Computed density of states near the Fermi level and Fermi velocity of crystals of space group P4/mmm

Listed here are 11 crystals of space group P4/mmm together with their density of states near the Fermi level and Fermi velocity. The calculations used WC as implemented in PySCF. The calculations start from structures already relaxed with PBEsol. The mean atomic mass is not a calculated result. It follows from the formula.

```
crystal  DOS within 0.2 eV of the Fermi level (states/eV per atom)  mean atomic mass (u)  mean Fermi velocity (×10⁵ m/s)
TiCu                                                         1.112                  55.7                             4.1
Al2PtMo                                                      0.663                  86.2                             3.6
LiLaAg2                                                      0.590                  90.4                             5.7
LiGdAg2                                                      0.562                  95.0                             5.7
LaInN2                                                       0.339                  70.4                             3.1
HfTaCN                                                       0.309                  96.4                             9.2
HfTiCN                                                       0.279                  63.1                             7.0
HgPbSeS                                                      0.268                 129.7                             6.4
ZrHfCN                                                       0.228                  73.9                             8.7
ZnPbSeS                                                      0.210                  95.9                             7.4
Al2PtRu                                                      0.164                  87.5                             7.9
```

- Of all entries, HfTaCN has the highest Fermi velocity (9.2 ×10⁵ m/s) and LaInN2 the lowest (3.1 ×10⁵ m/s).
- On the whole, Fermi velocity runs against density of states near the Fermi level: where the density of states near the Fermi level is higher, the Fermi velocity tends to be lower.
- HfTaCN and ZnPbSeS go against this: HfTaCN has the higher density of states near the Fermi level of the two (0.309 states/eV per atom against 0.210 states/eV per atom), yet its Fermi velocity is higher, 9.2 ×10⁵ m/s against 7.4 ×10⁵ m/s.

These results say nothing about whether every crystal here can be made. Some are known only on paper.